The values below are calculated with WC in SIESTA 5.4.2 and cover the lattice parameter c, band gap and minimum optical phonon frequency of 10 crystals with the rutile structure.

```
crystal,c (Å),band gap (eV),min. optical phonon at Γ (cm⁻¹)
RuSe2,3.835,0.00,-65.5
RuS2,3.641,0.00,-70.7
PbO2,3.478,0.00,-91.3
PdF2,3.476,0.00,60.9
SnO2,3.267,0.30,51.3
HfO2,3.213,3.82,94.0
MgF2,3.105,6.74,52.2
NiF2,3.057,1.13,-28.0
GeO2,2.925,0.90,100.9
SiO2,2.689,5.19,199.3
```

Moving one element down its group gives the series SiO2 5.19 eV, GeO2 0.90 eV, SnO2 0.30 eV, PbO2 0.00 eV, and the band gap drops at each step. A larger lattice parameter c largely goes together with a smaller band gap, though not for every pair of crystals. The tendency does not hold for HfO2 and GeO2. With a lattice parameter c of 3.213 Å, HfO2 exceeds GeO2 (2.925 Å) in this respect, but its band gap of 3.82 eV is larger than that of GeO2, which is 0.90 eV. WC usually underestimates band gaps relative to measurement. The table lists imaginary phonon frequencies with a negative sign. Where one appears, the structure is not stable in this form.